Crystals of three elements: calculated volume per atom and density

We calculated the volume per atom and density of 12 crystals of three elements at the PET-OMat-S level with UPET. The values are listed in the table below. We note that the mean atomic mass follows from the composition and was not computed.

```json
[
  {"crystal": "Ca3SiN (Pm-3m)", "volume per atom (Å³)": 22.204, "density (g/cm³)": 2.43, "mean atomic mass (u)": 32},
  {"crystal": "MnNiO2 (P2/m)", "volume per atom (Å³)": 10.467, "density (g/cm³)": 5.78, "mean atomic mass (u)": 36},
  {"crystal": "ZrGeO4 (I4_1/a)", "volume per atom (Å³)": 10.754, "density (g/cm³)": 5.86, "mean atomic mass (u)": 38},
  {"crystal": "Zn3SO2 (Cmc2_1)", "volume per atom (Å³)": 14.594, "density (g/cm³)": 4.93, "mean atomic mass (u)": 43},
  {"crystal": "BiPO4 (Pbcn)", "volume per atom (Å³)": 12.552, "density (g/cm³)": 6.70, "mean atomic mass (u)": 51},
  {"crystal": "B3SbAs2 (Imm2)", "volume per atom (Å³)": 15.367, "density (g/cm³)": 5.48, "mean atomic mass (u)": 51},
  {"crystal": "Cu7AgO4 (C2/m)", "volume per atom (Å³)": 13.754, "density (g/cm³)": 6.20, "mean atomic mass (u)": 51},
  {"crystal": "MnFeCo2 (P4/mmm)", "volume per atom (Å³)": 11.712, "density (g/cm³)": 8.10, "mean atomic mass (u)": 57},
  {"crystal": "Co3Ni3Cu2 (R-3m)", "volume per atom (Å³)": 11.133, "density (g/cm³)": 8.95, "mean atomic mass (u)": 60},
  {"crystal": "Al2CoIr (P2_1)", "volume per atom (Å³)": 13.335, "density (g/cm³)": 9.50, "mean atomic mass (u)": 76},
  {"crystal": "Fe2NiPt (Cmmm)", "volume per atom (Å³)": 12.717, "density (g/cm³)": 11.93, "mean atomic mass (u)": 91},
  {"crystal": "MnHgTe2 (P-4m2)", "volume per atom (Å³)": 34.056, "density (g/cm³)": 6.23, "mean atomic mass (u)": 128}
]
```

Across the table, the density is highest for Fe2NiPt (11.93 g/cm³) and lowest for Ca3SiN (2.43 g/cm³). Crystals with a higher density generally also have a higher mean atomic mass, although the trend is not without exceptions. The trend does not hold for Co3Ni3Cu2 and MnHgTe2. The density is higher for Co3Ni3Cu2 (8.95 g/cm³) than for MnHgTe2 (6.23 g/cm³), but the mean atomic mass of Co3Ni3Cu2, 60 u, is lower than the 128 u of MnHgTe2. The volume per atom is 34.056 Å³ for MnHgTe2 and 11.133 Å³ for Co3Ni3Cu2. This difference outweighs the heavier atoms of MnHgTe2, which is why MnHgTe2 is the less dense crystal, density being the ratio of mean atomic mass to volume per atom. The 3 crystals that contain nickel have a mean density of 8.89 g/cm³, compared with 6.16 g/cm³ for the remainder. Cu7AgO4 (6.20 g/cm³) and MnHgTe2 (6.23 g/cm³) differ little in density. Their mean atomic masses, 51 u and 128 u, are however clearly distinct.